For this table we took 8 crystals that contain antimony and ran PBEsol calculations in GPAW 26.7.0 to get their formation energies. The mean atomic mass was simply worked out from each formula and was not part of the calculated results.

```
crystal     structure  mean atomic mass (u)  formation energy (eV/atom)
GaAg6Sb          Pmm2                104.84                      -0.011
Al3B3SbN5          Cm                 25.43                      -0.601
Sb2Se3           P6_1                 96.09                      -0.131
CuSbTe2         P-4m2                110.13                       0.099
SbO2         P4_2/mnm                 51.25                      -1.238
TaSbO4             Pc                 61.12                      -2.201
La2Be3Sb4       P-6m2                 87.99                      -0.260
Hg2BiSbAs2         Pm                146.96                       0.079
```

When we lined up formation energy against mean atomic mass, the crystals with a higher formation energy mostly had a higher mean atomic mass too, though not in every case. One exception was Al3B3SbN5 against TaSbO4. Al3B3SbN5 had the higher formation energy (-0.601 eV/atom against -2.201 eV/atom), yet its mean atomic mass was lower, 25.43 u against 61.12 u. The highest formation energy in the table belonged to CuSbTe2 (0.099 eV/atom), and the lowest formation energy belonged to TaSbO4 (-2.201 eV/atom).